The values of change in volume per atom and distance to the site's neighbours in the table come from MACE-MPA-0 calculations in MACE 0.3.16 on 10 manganese-doped crystals.

```
crystal	crystal structure	defect	change in volume (%)	mean distance to neighbours (Å)
TiWN	P3m1	Mn-doped, cell of 27 atoms	-0.746	2.02
LaTiO3	Pnma	Mn-doped, cell of 40 atoms	1.006	2.12
Li4NCl	C2/m	Mn-doped, −1.5% biaxial strain in the (10-10) plane, cell of 24 atoms	1.574	2.13
FeBO3	R-3c	Mn-doped, cell of 40 atoms	0.755	2.14
CoNi3Si8	Pm-3m	Mn-doped, cell of 24 atoms	0.045	2.34
AlCu	R-3m	Mn-doped, cell of 32 atoms	-0.050	2.69
Al3Ir	Cu3Au type	Mn-doped, cell of 32 atoms	0.247	2.73
HgTe	zinc blende	Mn-doped, cell of 32 atoms	-0.905	2.76
W	Pm-3n	Mn-doped, cell of 32 atoms	-0.826	2.78
Ti	fcc	Mn-doped, cell of 27 atoms	-1.009	2.87
```

Mn-doped Li4NCl shows the largest change in volume per atom in the table (1.574 %), while Mn-doped Ti shows the smallest (-1.009 %). Where the distance to the site's neighbours is larger, the change in volume per atom is usually smaller. One exception involves Mn-doped FeBO3 and Mn-doped TiWN. The distance to the site's neighbours of Mn-doped FeBO3 is larger (2.14 Å against 2.02 Å), but its change in volume per atom is larger (0.755 % against -0.746 %). The distance to the site's neighbours barely separates Mn-doped Al3Ir (2.73 Å) from Mn-doped HgTe (2.76 Å), yet their change in volume per atom differs clearly, at 0.247 % and -0.905 %.